**A table of surface energy, electron affinity and mean nearest-neighbour distance for films that contain nitrogen**

Below are 11 films that contain nitrogen with their surface energy, electron affinity and mean nearest-neighbour distance, each calculated with PBEsol using the unnamed plane-wave code.

| crystal | crystal structure | film | surface energy (J/m²) | electron affinity (eV) | mean nearest-neighbour distance (Å) |
|---|---|---|---|---|---|
| InBSbN(11-20) | R3m | 3.6 Å | 0.5 | 3.48 | 1.7820 |
| Ge3N4(0001) | P6_3/m | 6.2 Å | 2.1 | 5.04 | 1.7836 |
| AlGa2N3(100) | Imm2 | 9.5 Å | 2.1 | 3.87 | 1.8712 |
| ScAlIn2N4(010) | Cm | 6.8 Å | 1.5 | 3.61 | 1.9543 |
| Ga2AsN(11-20) | P3m1 | 7.2 Å | 0.2 | 4.22 | 2.0775 |
| Y2GaInN4(11-20) | R-3m | 5.0 Å | 2.0 | 3.50 | 2.1198 |
| ScN(001) | rock salt | 6.7 Å | 1.4 | 3.47 | 2.1785 |
| NaLi2Sc3N3Cl3(010) | Cm | 15.0 Å | 1.1 | 2.10 | 2.1856 |
| YSc2N3(110) | I4/mmm | 6.9 Å | 1.1 | 3.16 | 2.2055 |
| Lu3InN4(010) | C2/m | 8.3 Å | 2.5 | 3.20 | 2.2192 |
| Ba3ZnN2O(110) | P4/mmm | 11.5 Å | 0.4 | 1.99 | 2.2403 |

As a rule, the electron affinity is smaller where the mean nearest-neighbour distance is larger, with some exceptions. Compare Ga2AsN(11-20) and InBSbN(11-20). The mean nearest-neighbour distance is larger for Ga2AsN(11-20) (2.0775 Å against 1.7820 Å), but the electron affinity of Ga2AsN(11-20) is larger (4.22 eV against 3.48 eV), contrary to the trend. The crystals InBSbN(11-20) and Ge3N4(0001) have nearly the same mean nearest-neighbour distance, 1.7820 Å and 1.7836 Å, but clearly different values of electron affinity, 3.48 eV and 5.04 eV. The electron affinity spans from 1.99 eV for Ba3ZnN2O(110) to 5.04 eV for Ge3N4(0001).